**Crystals that contain aluminium: Debye temperature and band gap**

For 12 crystals that contain aluminium I give here the Debye temperature and band gap. The values come from my own calculations with optB88-vdW, run in CP2K. I did not calculate the mean atomic mass: it follows from the formula alone.

| crystal | mean atomic mass (u) | elastic Debye temperature (K) | band gap (eV) |
|---|---|---|---|
| Al2PN (P3m1) | 24.74 | 649.8 | 0.000 |
| AlP (zinc blende) | 28.98 | 561.2 | 1.849 |
| GaAlP2 (P-4m2) | 39.66 | 476.9 | 1.645 |
| Al3As2P (I-4m2) | 43.63 | 434.6 | 1.724 |
| GaAlAs2 (P-4m2) | 61.64 | 351.7 | 0.763 |
| Al3GaSb3P (R3m) | 68.37 | 309.9 | 0.348 |
| La2AlSi (Amm2) | 83.22 | 289.6 | 0.000 |
| AlSb (zinc blende) | 74.37 | 288.7 | 1.285 |
| GaAlSb2 (P-4m2) | 85.06 | 265.0 | 0.298 |
| AlGaInSb3 (P3m1) | 96.13 | 228.4 | 0.000 |
| AlAg3 (Cu3Au type) | 87.65 | 224.9 | 0.000 |
| AlIn2Sb2As (I-4m2) | 95.84 | 224.1 | 0.000 |

A higher mean atomic mass mostly goes with a lower Debye temperature in this table. Compare La2AlSi and AlSb. Although the mean atomic mass of La2AlSi (83.22 u) is higher than that of AlSb (74.37 u), the Debye temperature of La2AlSi (289.6 K) is higher than that of AlSb (288.7 K). Of the crystals listed, Al2PN has the highest Debye temperature, 649.8 K, and AlIn2Sb2As the lowest, 224.1 K.

Some of these crystals exist only on paper, and calculations like these do not show whether all of them can be made.